Using FLEUR with PBE, the maximum atomic spin moments were calculated for 9 crystals of space group P-3m1. The table below shows what came out. The mean atomic mass is not a result of the calculations. It follows directly from the chemical formula.

```
crystal      mean atomic mass (u)  max. spin moment of an atom (μB)
Cr5Te8                       98.5                               3.1
AlFe2Co3                     52.6                               2.8
MnCrSb2                      87.6                               3.0
Gd2SO2                       75.7                               6.9
Cr2TeSe                      77.6                               3.7
Al6Co2RhIr3                  79.9                               0.1
FeNi2Ir                      91.4                               2.8
CoRh                         80.9                               1.8
Fe2TeSe                      79.6                               2.7
```

Of all the crystals in the table, Gd2SO2 has the largest maximum atomic spin moment, at 6.9 μB, and Al6Co2RhIr3 has the smallest maximum atomic spin moment, at 0.1 μB. Sorting the crystals by maximum atomic spin moment does not bring any order into the mean atomic mass. In this table, the two properties are not clearly related.